Volume per atom, transverse speed of sound and Poisson's ratio of crystals that contain niobium

We list below the volume per atom, transverse speed of sound and Poisson's ratio of 16 crystals that contain niobium. None of these numbers is measured: all come from PET-OMat-S calculations run in UPET 0.3.1.

| crystal | structure | volume per atom (Å³) | transverse speed of sound (km/s) | Poisson's ratio |
|---|---|---|---|---|
| Nb3VB4 | Pm | 11.03 | 5.23 | 0.20 |
| NbMo5N6 | C2/m | 10.21 | 4.80 | 0.25 |
| NbV2C | Cmcm | 12.04 | 4.39 | 0.27 |
| Ti2TaNbAl12 | Pmmm | 15.91 | 4.37 | 0.20 |
| Hf2NbC3 | Immm | 12.11 | 4.00 | 0.21 |
| NbAl6W | C2/m | 15.57 | 3.85 | 0.23 |
| TaNb3AsP3 | Cm | 16.53 | 3.60 | 0.26 |
| Hf2NbMoN4 | P3m1 | 11.38 | 3.58 | 0.27 |
| HfNbAlC | P-3m1 | 15.75 | 3.51 | 0.22 |
| TaNb3P2N2 | Pm | 13.76 | 3.47 | 0.29 |
| Hf5NbCN5 | P3m1 | 11.71 | 3.39 | 0.26 |
| Hf4NbN5 | I4/mmm | 11.55 | 3.19 | 0.29 |
| NbMo2 | P4/mmm | 16.54 | 2.91 | 0.34 |
| Nb3V3Fe2 | R3m | 14.36 | 2.78 | 0.35 |
| Ta2NbCr3N6 | P31m | 12.01 | 2.25 | 0.40 |
| LuHfNbAl | Pmm2 | 21.07 | 1.56 | 0.38 |

The Poisson's ratio and the transverse speed of sound tend to move in opposite directions: crystals with a higher Poisson's ratio usually have a lower transverse speed of sound. NbV2C and HfNbAlC go against the tendency. Although the Poisson's ratio of NbV2C is higher (0.27 versus 0.22), its transverse speed of sound is higher than that of HfNbAlC (4.39 km/s versus 3.51 km/s).